# Density of states near the Fermi level and formation energy of crystals of space group F222 that contain silicon

The table below lists the density of states near the Fermi level and formation energy of 14 crystals of space group F222 that contain silicon, calculated with PBEsol in GPAW.

| crystal | DOS within 0.2 eV of the Fermi level (states/eV per atom) | formation energy (eV/atom) |
|---|---|---|
| ZrMoSi4 | 0.332 | -0.56 |
| TiNbSi4 | 0.257 | -0.66 |
| TiWSi4 | 0.334 | -0.53 |
| ScVSi4 | 0.423 | -0.47 |
| HfTaSi4 | 0.221 | -0.59 |
| VMoSi4 | 0.538 | -0.53 |
| VSiGe | 0.608 | -0.37 |
| ZrTiSi2Ge2 | 0.351 | -0.59 |
| ZrTaSi4 | 0.219 | -0.62 |
| HfMoSi4 | 0.313 | -0.53 |
| TiVSi4 | 0.330 | -0.61 |
| TiWSi2Ge2 | 0.394 | -0.35 |
| TiTaSi4 | 0.256 | -0.62 |
| NbWSi4 | 0.442 | -0.47 |

Of all the crystals in the table, VSiGe has the highest density of states near the Fermi level (0.608 states/eV per atom) and ZrTaSi4 has the lowest density of states near the Fermi level (0.219 states/eV per atom). In this set, a higher formation energy generally comes with a higher density of states near the Fermi level, although the relation is not strict. The trend has exceptions. HfMoSi4 has a higher formation energy than ZrTiSi2Ge2 (-0.53 eV/atom against -0.59 eV/atom), yet its density of states near the Fermi level, 0.313 states/eV per atom, is lower than that of ZrTiSi2Ge2, 0.351 states/eV per atom. The density of states near the Fermi level falls without a break along TiVSi4 0.330 states/eV per atom, TiNbSi4 0.257 states/eV per atom, TiTaSi4 0.256 states/eV per atom, where one element is replaced by the one below it in the periodic table. The 4 crystals that contain vanadium have a mean density of states near the Fermi level of 0.475 states/eV per atom, compared with 0.312 states/eV per atom for the rest.